For 10 crystals of space group P3m1 that contain phosphorus, we calculated the transverse speed of sound, estimated Vickers hardness and elastic constant C13 with PET-MAD-S 1.6, using UPET. The results are given below.

```
crystal  transverse speed of sound (km/s)  estimated Vickers hardness (GPa)  C13 (GPa)
B3P2N                                6.93                              22.1         68
Ga3As2P                              2.96                               6.5         30
Al3As2P                              3.58                               6.3         35
AlInP2                               3.16                               5.5         35
Al3SbP2                              3.41                               5.5         37
GaIn2P3                              2.80                               5.4         36
In3P2N                               2.54                               5.2         48
GaInAsP                              2.62                               5.1         32
In4AsP3                              2.41                               4.3         35
In3As2P                              2.20                               3.9         35
```

The transverse speed of sound is highest for B3P2N (6.93 km/s) and lowest for In3As2P (2.20 km/s). The estimated Vickers hardness mostly increases together with the transverse speed of sound.

Al3SbP2 departs from this trend. Its transverse speed of sound is higher than that of Ga3As2P (3.41 km/s against 2.96 km/s), yet its estimated Vickers hardness is lower (5.5 GPa against 6.5 GPa). In the series Al3As2P 3.58 km/s, Ga3As2P 2.96 km/s, In3As2P 2.20 km/s, the transverse speed of sound falls at each step down the group. For the 6 crystals that contain indium, the mean transverse speed of sound is 2.62 km/s. The remaining crystals average 4.22 km/s.